Crystals that contain silicon: volume per atom and effective electron mass

The table lists the volume per atom and effective electron mass of 11 crystals that contain silicon, calculated with r2SCAN+D3(BJ) in the unnamed code. We obtain the mean atomic mass from the formula, not from the calculations.

| crystal | volume per atom (Å³) | electron mass (mₑ) | mean atomic mass (u) |
|---|---|---|---|
| SiGe3S8 (I-42m) | 21.841 | 0.3 | 42 |
| Si4Se7S (P3m1) | 21.077 | 0.4 | 58 |
| YSiTe3 (P-31m) | 33.207 | 0.4 | 100 |
| ScSiTe3 (P-31m) | 30.485 | 0.5 | 91 |
| SiTeS (Ima2) | 30.474 | 0.5 | 63 |
| Si2Te3S (Cm) | 33.049 | 0.5 | 79 |
| SnSiO4 (P-6m2) | 22.144 | 0.6 | 35 |
| SiCN2 (Pmn2_1) | 8.868 | 0.6 | 17 |
| SiGeS4 (Pbcm) | 25.066 | 0.9 | 38 |
| Ca2TiSiO6 (Fm-3m) | 10.086 | 1.1 | 25 |
| Zr2SiGeO8 (I-4) | 10.097 | 2.4 | 34 |

In most pairs of crystals, the one with the larger effective electron mass has the lower mean atomic mass. Compare ScSiTe3 with SiGe3S8: ScSiTe3 has the larger effective electron mass (0.5 mₑ versus 0.3 mₑ) but the higher mean atomic mass (91 u versus 42 u). Of all entries, Zr2SiGeO8 reaches the largest effective electron mass (2.4 mₑ), while SiGe3S8 stays at the smallest (0.3 mₑ). The mean effective electron mass is 1.4 mₑ for the 3 crystals that contain oxygen and 0.5 mₑ for all others.